### Volume per atom, elastic constant C33 and elastic constant C13 across a set of crystals of space group P3m1 that contain copper

This update covers 19 crystals of space group P3m1 that contain copper, with the volume per atom, elastic constant C33 and elastic constant C13 of each calculated with MACE-MPA-0 in MACE.

```
crystal       volume per atom (Å³)  C33 (GPa)  C13 (GPa)
In4Ni3Cu3Ag2                  15.9     119.22       66.5
Mg3Cu5SeS7                    20.4      97.34       41.8
Cu5AuI6                       29.1      66.51       27.4
MgCd2Cu3O6                    13.1     153.79       81.8
ScCuTe2                       26.3      92.35       38.8
AlNiCu2                       12.3     264.25       91.0
CoCuAg                        13.8     197.93       63.2
TiAlCu                        15.1     182.19       64.3
In2Cu2Ag2Au3                  17.5     140.06       72.5
Zn2CuO3                       12.2     188.66       85.6
Al2CuAg                       15.5     160.95       66.9
Al2Ni2Cu                      13.6     261.71       64.1
CaAlCuSb2                     26.5      54.07       26.6
InCuAgPd3                     16.1     219.04       72.5
CuAg2Bi                       20.8      82.72       57.2
CoCuMo2                       14.0     273.18      113.0
CoCu3Pt2                      13.4     297.87      113.2
InNiCu                        14.6     158.09       73.3
InCuAg                        17.6     106.29       50.2
```

None of the other crystals reaches the volume per atom of Cu5AuI6, which is 29.1 Å³, and none goes below that of Zn2CuO3, which is 12.2 Å³. As a rough rule here, the higher the elastic constant C33, the smaller the volume per atom. The trend does not hold for InCuAgPd3 compared with MgCd2Cu3O6. With 219.04 GPa against 153.79 GPa, InCuAgPd3 has the higher elastic constant C33, but its volume per atom of 16.1 Å³ is larger than that of MgCd2Cu3O6, which is 13.1 Å³.